**Calculated elastic constant C33, shear modulus, maximum zone-centre phonon frequency without LO shift and elastic constant C11 for crystals of space group R3m that contain carbon**

Listed below are the elastic constant C33, shear modulus, maximum zone-centre phonon frequency without LO shift and elastic constant C11 of 12 crystals of space group R3m that contain carbon, as calculated with MACE-MPA-0 in MACE.

```
crystal     C33 (GPa)  shear modulus (GPa)  max. phonon at Γ, no LO shift (cm⁻¹)  C11 (GPa)
Si7GeC8           503                152.5                                 861.2      435.4
NbVBC             462                167.2                                 637.0      472.6
HfV4CN4           447                108.8                                 547.0      371.3
HfVWC2            412                 98.0                                 619.8      418.1
WGeC2             310                 68.4                                 570.6      284.3
Sc2Hf3PC4         303                116.8                                 624.1      341.8
NbVSiC            275                 65.7                                 520.4      262.9
NbWSiC            229                 59.4                                 430.9      260.7
TaSiC2            227                 54.7                                 645.4      265.7
HfWSiC            175                 62.1                                 485.9      276.5
Al2CS             165                 56.0                                 697.4      227.8
Si6Ge3SnC4         95                 17.6                                 802.7      197.8
```

Looking at the maximum zone-centre phonon frequency without LO shift column, the values range from 430.9 cm⁻¹ for NbWSiC up to 861.2 cm⁻¹ for Si7GeC8. For these crystals, the elastic constant C11 and the maximum zone-centre phonon frequency without LO shift appear to be unrelated. If you take only the 3 crystals that contain germanium, the mean maximum zone-centre phonon frequency without LO shift is 744.8 cm⁻¹, compared with 578.7 cm⁻¹ for the rest.